For 7 crystals of space group C2/m, the table lists Debye temperature, formation energy, Poisson's ratio and shear modulus. These are calculated values, obtained with MACE-MPA-0 in MACE.

```json
[
  {"crystal": "ScTaO4", "elastic Debye temperature (K)": 436.05, "formation energy (eV/atom)": -3.36, "Poisson's ratio": 0.3406, "shear modulus (GPa)": 57},
  {"crystal": "Ba2LaNbO6", "elastic Debye temperature (K)": 351.35, "formation energy (eV/atom)": -3.13, "Poisson's ratio": 0.3376, "shear modulus (GPa)": 43},
  {"crystal": "Ti2TaNbO8", "elastic Debye temperature (K)": 535.08, "formation energy (eV/atom)": -2.96, "Poisson's ratio": 0.3231, "shear modulus (GPa)": 79},
  {"crystal": "GaInCu2O4", "elastic Debye temperature (K)": 385.06, "formation energy (eV/atom)": -1.35, "Poisson's ratio": 0.3435, "shear modulus (GPa)": 44},
  {"crystal": "PdPt3Si8", "elastic Debye temperature (K)": 364.90, "formation energy (eV/atom)": -0.42, "Poisson's ratio": 0.3392, "shear modulus (GPa)": 60},
  {"crystal": "WMo3", "elastic Debye temperature (K)": 417.79, "formation energy (eV/atom)": 0.00, "Poisson's ratio": 0.3328, "shear modulus (GPa)": 122},
  {"crystal": "CoRu", "elastic Debye temperature (K)": 495.21, "formation energy (eV/atom)": 0.14, "Poisson's ratio": 0.2847, "shear modulus (GPa)": 128}
]
```

- The table suggests that the shear modulus tends to be higher in crystals whose formation energy is higher, at least as a rule.
- There are exceptions, such as Ba2LaNbO6 compared with ScTaO4. The formation energy is higher for Ba2LaNbO6, at −3.13 eV/atom rather than −3.36 eV/atom, and yet the shear modulus is lower, at 43 GPa rather than 57 GPa.
- Of all the crystals here, CoRu has the highest formation energy (0.14 eV/atom) and ScTaO4 the lowest (−3.36 eV/atom).